# Calculated change in volume per atom, maximum gap near the Fermi level, distance to the site's neighbours and maximum atomic spin moment of point defects in crystals that contain zinc

We calculate the change in volume per atom, maximum gap near the Fermi level, distance to the site's neighbours and maximum atomic spin moment of 8 point defects in crystals that contain zinc with PBE in VASP, and the table below gives the results.

```json
[
  {"crystal": "ZnS", "crystal structure": "wurtzite", "defect": "12.5% Fe", "change in volume (%)": -0.37, "max. gap near the Fermi level (eV)": 0.6, "mean distance to neighbours (Å)": 2.33, "max. spin moment of an atom (μB)": 3.28},
  {"crystal": "Mg4ZnO5", "crystal structure": "R-3m", "defect": "Au-doped, cell of 40 atoms", "change in volume (%)": 2.73, "max. gap near the Fermi level (eV)": 0.6, "mean distance to neighbours (Å)": 2.30, "max. spin moment of an atom (μB)": 0.46},
  {"crystal": "Mg5Zn2O7", "crystal structure": "C2/m", "defect": "20% Cu", "change in volume (%)": 0.66, "max. gap near the Fermi level (eV)": 1.3, "mean distance to neighbours (Å)": 2.17, "max. spin moment of an atom (μB)": 0.59},
  {"crystal": "Mg3Zn2O5", "crystal structure": "C2/m", "defect": "Cu-doped, cell of 30 atoms", "change in volume (%)": -0.15, "max. gap near the Fermi level (eV)": 1.4, "mean distance to neighbours (Å)": 2.16, "max. spin moment of an atom (μB)": 0.59},
  {"crystal": "ZnSiO3", "crystal structure": "R32", "defect": "B-doped, cell of 40 atoms", "change in volume (%)": 1.56, "max. gap near the Fermi level (eV)": 2.8, "mean distance to neighbours (Å)": 2.11, "max. spin moment of an atom (μB)": 0.15},
  {"crystal": "ZnSnO3", "crystal structure": "R-3", "defect": "25% Cu", "change in volume (%)": -0.32, "max. gap near the Fermi level (eV)": 0.5, "mean distance to neighbours (Å)": 2.07, "max. spin moment of an atom (μB)": 0.62},
  {"crystal": "Mg2ZnCdO4", "crystal structure": "Pm", "defect": "Cu-doped, cell of 32 atoms", "change in volume (%)": -0.26, "max. gap near the Fermi level (eV)": 0.2, "mean distance to neighbours (Å)": 2.01, "max. spin moment of an atom (μB)": 0.58},
  {"crystal": "MgZnGe2O6", "crystal structure": "R3", "defect": "25% Ga", "change in volume (%)": 0.75, "max. gap near the Fermi level (eV)": 2.6, "mean distance to neighbours (Å)": 2.00, "max. spin moment of an atom (μB)": 0.14}
]
```

Crystals with a larger maximum atomic spin moment mostly have a smaller change in volume per atom. The tendency does not hold for Au-doped Mg4ZnO5 and MgZnGe2O6 with 25% Ga. Although Au-doped Mg4ZnO5 has the larger maximum atomic spin moment of the two, 0.46 μB against 0.14 μB, its change in volume per atom of 2.73 % is larger than the 0.75 % of MgZnGe2O6 with 25% Ga.